Using VASP 6.6.1 with HSE06, the band gaps were calculated for 13 crystals that contain sulfur. The table below shows what came out. These calculations did not relax the structures themselves. The structures had already been relaxed with PBEsol. Unlike the other columns, the mean atomic mass needs no calculation of this kind. We can work it out from the formula alone.

```
crystal     structure  band gap (eV)  mean atomic mass (u)
RbLaS2           R-3m           3.49                 72.12
Al3InS4            Pm           2.57                 40.50
Na3LiS4         P-6m2           2.31                 25.52
ZnHgS2          P-4m2           1.64                 82.52
HfTiPb2S6        Amm2           1.34                 83.31
ZrTiPb2S6        Amm2           1.30                 74.59
NaBiS2       I4_1/amd           1.24                 74.02
Cd8Te4Se3S       P3m1           1.06                104.92
Cd2TeS            R3m           0.92                 96.12
Pb4SeS3          Imma           0.71                125.49
ScPb2BiS6       Fm-3m           0.00                 86.07
HfSiS          P4/nmm           0.00                 79.55
Eu2TeS         P4/mmm           0.00                115.90
```

There is a tendency in the table: where the mean atomic mass is higher, the band gap is usually smaller. It is a tendency, not a strict law, so some crystals may not follow it. We can see an exception when we compare Cd8Te4Se3S with HfSiS. Cd8Te4Se3S has the higher mean atomic mass (104.92 u against 79.55 u), and yet its band gap of 1.06 eV is larger than the 0.00 eV of HfSiS. A second exception appears when we compare ZnHgS2 with NaBiS2. The mean atomic mass of ZnHgS2 is 82.52 u, against 74.02 u for NaBiS2, yet its band gap of 1.64 eV is larger than the 1.24 eV of NaBiS2.